## Calculated mean nearest-neighbour distance, minimum direct gap and lattice parameter c for crystals with the wurtzite structure

The table below lists mean nearest-neighbour distance, minimum direct gap and lattice parameter c for 8 crystals with the wurtzite structure, all calculated with PBEsol+D3 in GPAW.

```
crystal,mean nearest-neighbour distance (Å),minimum direct gap (eV),c (Å)
ZnTe,2.60,1.5,6.9559
MgSe,2.54,2.6,6.6751
GaAs,2.45,0.5,6.5812
LiBr,2.49,4.8,6.4389
ZnS,2.30,2.3,6.1465
BeSe,2.21,4.0,5.9421
GaN,1.96,1.8,5.2350
AlN,1.89,4.2,4.9806
```

The mean nearest-neighbour distance runs from 1.89 Å for AlN up to 2.60 Å for ZnTe. In most cases the crystal with the larger mean nearest-neighbour distance also has the larger lattice parameter c. Not every pair follows it. For LiBr the mean nearest-neighbour distance is 2.49 Å and for GaAs it is 2.45 Å, but the lattice parameter c of LiBr (6.4389 Å) is smaller than that of GaAs (6.5812 Å).